Listed here are 13 point defects in crystals that contain iodine with their maximum shift of a host atom and maximum gap near the Fermi level, as calculated with PBEsol in the unnamed code.

| crystal | crystal structure | defect | max. shift of a host atom (Å) | max. gap near the Fermi level (eV) |
|---|---|---|---|---|
| CaI2 | Pnnm | Ca interstitial, cell of 25 atoms | 0.16 | 3.301 |
| Cs3Rb3IBr2Cl3 | Cmm2 | Cl vacancy (next to 2 Br, 4 Cl, 4 Cs and 4 Rb), cell of 35 atoms | 0.08 | 3.249 |
| BaScIO2 | Cmcm | I vacancy, cell of 29 atoms | 0.16 | 2.546 |
| MgCdI4 | – | Mg-on-Cd antisite, sheet, cell of 36 atoms | 0.06 | 2.395 |
| K3I2Cl | C2/m | O interstitial, +2.4% biaxial strain in the (11-20) plane, cell of 25 atoms | 0.72 | 2.200 |
| LaBi2IO4 | P4/mmm | I-on-Bi antisite, cell of 32 atoms | 0.10 | 1.660 |
| CsKAg4IBrCl4 | Pm | O interstitial, cell of 25 atoms | 0.75 | 1.449 |
| Rb2IBrO6 | R3m | O interstitial, cell of 31 atoms | 0.74 | 1.280 |
| LaSc2S4I | P4/mmm | S vacancy, cell of 31 atoms | 0.38 | 1.168 |
| Mg2AsI | P3m1 | I vacancy, −0.75% biaxial strain in the (0001) plane, cell of 35 atoms | 0.67 | 1.130 |
| RbAuIBr2 | P-1 | Rb interstitial, cell of 31 atoms | 1.79 | 0.793 |
| ZrPI | – | Zr-on-I antisite, sheet, cell of 36 atoms | 0.94 | 0.677 |
| CuAgI2 | P3m1 | I vacancy (next to 1 Ag and 3 Cu), cell of 35 atoms | 2.40 | 0.539 |

I see a general tendency for the maximum shift of a host atom to be smaller in crystals whose maximum gap near the Fermi level is larger. The tendency does not hold for the Ca interstitial in CaI2 and the Mg-on-Cd antisite in MgCdI4: with 3.301 eV the maximum gap near the Fermi level of the Ca interstitial in CaI2 is larger than the 2.395 eV of the Mg-on-Cd antisite in MgCdI4, while the maximum shift of a host atom of the Ca interstitial in CaI2, 0.16 Å, is larger than that of the Mg-on-Cd antisite in MgCdI4, 0.06 Å.

Another case that does not fit is the O interstitial in CsKAg4IBrCl4 compared with the I vacancy in Mg2AsI. With 1.449 eV against 1.130 eV, the O interstitial in CsKAg4IBrCl4 has the larger maximum gap near the Fermi level, and still its maximum shift of a host atom of 0.75 Å is larger than the 0.67 Å I obtain for the I vacancy in Mg2AsI. No crystal here exceeds the maximum shift of a host atom of the I vacancy in CuAgI2, which is 2.40 Å, and none falls below that of the Mg-on-Cd antisite in MgCdI4, which is 0.06 Å.